# Crystals that contain chlorine: band gap, density and volume per atom

For 16 crystals that contain chlorine, band gap, density and volume per atom were calculated with PBEsol in Quantum ESPRESSO 7.5, and the table gives the results. Mean atomic masses come from the formulas, not from the calculations.

| crystal | structure | band gap (eV) | mean atomic mass (u) | density (g/cm³) | volume per atom (Å³) |
|---|---|---|---|---|---|
| KNaWCl6 | F-43m | 0.00 | 50.96 | 3.463 | 24.4 |
| Cs2MnTlCl6 | Fm-3m | 0.00 | 73.78 | 4.168 | 29.4 |
| CsCuCl3 | P6_3/mmc | 0.00 | 60.56 | 4.000 | 25.1 |
| GaAuNCl | R3m | 0.00 | 79.04 | 8.786 | 14.9 |
| K2CuSbCl6 | Fm-3m | 0.52 | 47.62 | 3.040 | 26.0 |
| CsAuCl3 | I4/mmm | 0.53 | 87.25 | 4.998 | 29.0 |
| NaCu3Ag2Cl6 | P31m | 0.56 | 53.51 | 4.090 | 21.7 |
| CrCl2 | Pnn2 | 0.75 | 40.97 | 3.164 | 21.5 |
| Ba10As5Br4Cl | R-3m | 1.02 | 105.15 | 4.733 | 36.9 |
| CsPbCl3 | Amm2 | 2.07 | 89.29 | 4.322 | 34.3 |
| CsNaCl2 | P4/mmm | 3.75 | 56.70 | 2.753 | 34.2 |
| Na4Br3Cl | Pm-3m | 4.25 | 45.89 | 3.026 | 25.2 |
| Na3YCl6 | R-3 | 5.30 | 37.06 | 2.330 | 26.4 |
| NaBCl4 | Cmcm | 5.44 | 29.27 | 2.002 | 24.3 |
| RbClO3 | P2_1/m | 5.47 | 33.78 | 2.895 | 19.4 |
| Ca2ClF3 | R3m | 5.96 | 28.77 | 2.893 | 16.5 |

K2CuSbCl6 and Na4Br3Cl match in density (3.040 g/cm³ against 3.026 g/cm³) but not in band gap (0.52 eV against 4.25 eV). Where the density is higher, the band gap is mostly smaller.

An exception is Ba10As5Br4Cl. Its density, 4.733 g/cm³, is higher than that of KNaWCl6, 3.463 g/cm³, but its band gap, 1.02 eV, is larger than the 0.00 eV of KNaWCl6. Mean band gap: 0.36 eV for the 3 crystals that contain copper, 2.66 eV for the others.

The band gaps from PBEsol usually fall short of measured ones.